## Results for point defects in crystals that contain oxygen: density of states near the Fermi level and maximum atomic spin moment

The following values of density of states near the Fermi level and maximum atomic spin moment were obtained from AM05 calculations in SIESTA for 6 point defects in crystals that contain oxygen. The crystal structures had been relaxed with PBEsol before these calculations.

```
crystal	crystal structure	defect	DOS within 0.4 eV of the Fermi level (states/eV per atom)	max. spin moment of an atom (μB)
V2O3	R-3c	F-doped, cell of 40 atoms	0.57	1.2
Al2NiO4	spinel	Zn-doped, cell of 28 atoms	0.35	1.6
ScMnAsO	P4/nmm	Cd-doped, cell of 32 atoms	0.40	1.8
VO2	P4_2/mnm	V vacancy, cell of 23 atoms	0.39	0.2
KLaTaFeO6	P4mm	O vacancy (site 2 of 4), cell of 29 atoms	0.28	3.6
Mg6ZnCrO8	P4/mmm	Li interstitial, cell of 33 atoms	0.09	3.4
```

The largest maximum atomic spin moment in the table belongs to the O vacancy in KLaTaFeO6, at 3.6 μB, and the smallest to the V vacancy in VO2, at 0.2 μB. The density of states near the Fermi level broadly runs against the maximum atomic spin moment: where the maximum atomic spin moment is larger, the density of states near the Fermi level is mostly lower. The tendency does not hold for every pair. For F-doped V2O3, the maximum atomic spin moment is larger than for the V vacancy in VO2 (1.2 μB and 0.2 μB), but the density of states near the Fermi level is higher (0.57 states/eV per atom and 0.39 states/eV per atom).